### Computed values for crystals that contain tellurium: formation energy and volume per atom

The table below lists the calculated formation energy and volume per atom of 14 crystals that contain tellurium, obtained with PBEsol in GPAW 26.7.0.

| crystal | structure | formation energy (eV/atom) | volume per atom (Å³) |
|---|---|---|---|
| Sr3TeO2 | P-3m1 | -2.2112 | 22.164 |
| Ge4Te2SeS | P2/m | -0.1645 | 22.790 |
| Ge3SnTeSe3 | P4/mmm | -0.1961 | 23.960 |
| ScTe | P6_3/mmc | -1.2229 | 24.246 |
| Ga2Tl2TeSeS2 | Pma2 | -0.4973 | 25.332 |
| Mg4TeSe2S | P3m1 | -1.1451 | 26.802 |
| KVTe2 | R3m | -0.5488 | 28.285 |
| Ca2TeSe | P4/mmm | -1.8139 | 28.365 |
| Ge2BiSb3Te8 | Cm | -0.0162 | 29.148 |
| AlAuTe2 | R3m | -0.1655 | 30.159 |
| Na5LiTe6 | P-62m | -0.6683 | 30.287 |
| Mg2Cd2Te3S | Pmm2 | -0.6844 | 30.738 |
| Cd2HgTe2Se | P3m1 | -0.3536 | 32.123 |
| LiY3TeSeS3 | P-6 | -1.3924 | 35.465 |

Within this table, the volume per atom and the formation energy show no clear relation to each other. Compare KVTe2 (volume per atom 28.285 Å³, formation energy -0.5488 eV/atom) with Ca2TeSe (volume per atom 28.365 Å³, formation energy -1.8139 eV/atom): nearly equal in volume per atom, yet clearly apart in formation energy. Among these crystals, Ge2BiSb3Te8 has the highest formation energy at -0.0162 eV/atom, while Sr3TeO2 has the lowest at -2.2112 eV/atom. Taken as a group, the 3 crystals that contain germanium show a mean formation energy of -0.1256 eV/atom. For the remaining crystals the mean is -0.9730 eV/atom.

Whether each of these crystals can be made is not something calculations like these reveal. Some of them exist only on paper.